# Computed change in volume per atom and distance to the site's neighbours for phosphorus-doped crystals

Here we look at 10 phosphorus-doped crystals. For each one, the change in volume per atom and distance to the site's neighbours were computed with r2SCAN, using GPAW 26.7.0, and the results are collected in the table.

\begin{tabular}{lrrrr}
\hline
crystal & crystal structure & defect & change in volume (\%) & mean distance to neighbours (Å) \\
\hline
Si5Ge2C3 & Cm & P-doped, cell of 30 atoms & -0.3 & 1.8396 \\
TiN & rock salt & P-doped, cell of 32 atoms & 3.9 & 2.2954 \\
Si2GeC & I-42d & P-doped, cell of 32 atoms & -1.2 & 2.3311 \\
Si4Ge & Cm & P-doped, cell of 30 atoms & -0.7 & 2.3633 \\
PdPtTe2Se2 & Pm & P-doped, cell of 24 atoms & -1.6 & 2.3909 \\
AlAs & zinc blende & P-doped, cell of 32 atoms & -0.7 & 2.3951 \\
Ge & P6\_3/mmc & P-doped, cell of 32 atoms & 0.2 & 2.4420 \\
LiAlGe & half-Heusler & P-doped, cell of 48 atoms & -0.8 & 2.5907 \\
Si3Sn5 & P-43m & P-doped, cell of 32 atoms & 0.6 & 2.6546 \\
Mg2Si & antifluorite & P-doped, cell of 24 atoms & -1.0 & 2.7832 \\
\hline
\end{tabular}

Plotting change in volume per atom against distance to the site's neighbours for these crystals would give no clear trend. Start by finding the ends of the range. P-doped Mg2Si has the largest distance to the site's neighbours in the table, 2.7832 Å, and P-doped Si5Ge2C3 has the smallest distance to the site's neighbours, 1.8396 Å. A close match in distance to the site's neighbours does not mean a close match in change in volume per atom. With 2.2954 Å and 2.3311 Å, P-doped TiN and P-doped Si2GeC are nearly equal in distance to the site's neighbours, yet their change in volume per atom is 3.9 % and −1.2 %.